Computed mean nearest-neighbour distance and bulk modulus of selected crystals that contain hafnium

The calculations used vdW-DF-cx as implemented in SIESTA. They were carried out for 14 crystals that contain hafnium. The table gives the resulting mean nearest-neighbour distance and bulk modulus. The mean atomic mass is not a result of the calculations. It follows from the formula.

```
crystal                mean nearest-neighbour distance (Å)  bulk modulus (GPa)  mean atomic mass (u)
HfTe2 (CdI2 type)                                   2.8828                36.5                144.56
HfPtSi (half-Heusler)                               2.6263               181.8                133.89
HfSe2 (CdI2 type)                                   2.6669                38.0                112.14
HfNiGe (half-Heusler)                               2.5207               143.0                103.27
HfSeS (P2/m)                                        2.5809                39.4                 96.51
HfN (rock salt)                                     2.2598               281.3                 96.25
HfNiSi (half-Heusler)                               2.4905               165.4                 88.42
Hf3N4 (Fd-3m)                                       2.1084               235.1                 84.50
HfS2 (CdI2 type)                                    2.5415                38.8                 80.87
HfMoN2 (P-6m2)                                      2.1931               306.9                 75.61
HfO2 (P4_2/nmc)                                     2.0659               219.5                 70.16
HfSiC2 (P-4m2)                                      2.0020               174.6                 57.65
BaSrHfTiO6 (F-43m)                                  2.1559               176.9                 54.73
HfTiO4 (I4_1md)                                     1.9710               223.2                 48.39
```

Sorted by bulk modulus, the table starts with HfTe2 at 36.5 GPa. It ends with HfMoN2 at 306.9 GPa. Where the bulk modulus is higher, the mean nearest-neighbour distance is mostly smaller. HfN does not fit this pattern when set beside HfSiC2. Its bulk modulus is higher, 281.3 GPa against 174.6 GPa. Its mean nearest-neighbour distance is larger, 2.2598 Å against 2.0020 Å. Split the table into the 3 crystals that contain nitrogen and the others. The mean bulk modulus is 274.4 GPa in the first group. It is 130.6 GPa in the second.